I calculated the minimum direct gap, ionisation energy and mean nearest-neighbour distance of 11 films that contain nitrogen with r2SCAN. The program used was VASP 6.6.1. The results are collected in the table.

| crystal | crystal structure | film | minimum direct gap (eV) | ionisation energy (eV) | mean nearest-neighbour distance (Å) |
|---|---|---|---|---|---|
| YScN2(100) | P4/nmm | 8.4 Å | 0.213 | 2.78 | 2.1955 |
| YN(110) | rock salt | 6.9 Å | 1.251 | 2.94 | 2.2323 |
| Sc5InN6(100) | C2/m | 14.3 Å | 0.557 | 3.54 | 2.1684 |
| Sc5GaN6(010) | C2/m | 9.4 Å | 1.496 | 3.67 | 2.0780 |
| YSc5N6(010) | Cmmm | 13.6 Å | 0.408 | 3.94 | 2.2284 |
| Sc2AlIn3N6(010) | C2/m | 9.6 Å | 0.634 | 4.04 | 2.1261 |
| ScAlN2(11-20) | R3m | 8.2 Å | 2.247 | 4.28 | 1.9099 |
| Al2Ga3SbAs3N3(10-10) | P31m | 5.1 Å | 0.712 | 4.63 | 2.0782 |
| InN(110) | zinc blende | 3.5 Å | 1.350 | 5.55 | 2.0505 |
| Al2PN(010) | Cm | 5.2 Å | 2.342 | 5.68 | 1.9509 |
| GaAlN2(100) | Pca2_1 | 10.9 Å | 2.678 | 5.84 | 1.8503 |

The largest mean nearest-neighbour distance in the table belongs to YN(110) (2.2323 Å). The smallest mean nearest-neighbour distance belongs to GaAlN2(100) (1.8503 Å). When the minimum direct gap is larger, the mean nearest-neighbour distance is usually smaller. The trend does not hold for YN(110) and Sc5InN6(100). YN(110) has a minimum direct gap of 1.251 eV, while Sc5InN6(100) has 0.557 eV. However, YN(110) has a mean nearest-neighbour distance of 2.2323 Å, which is larger than the 2.1684 Å of Sc5InN6(100).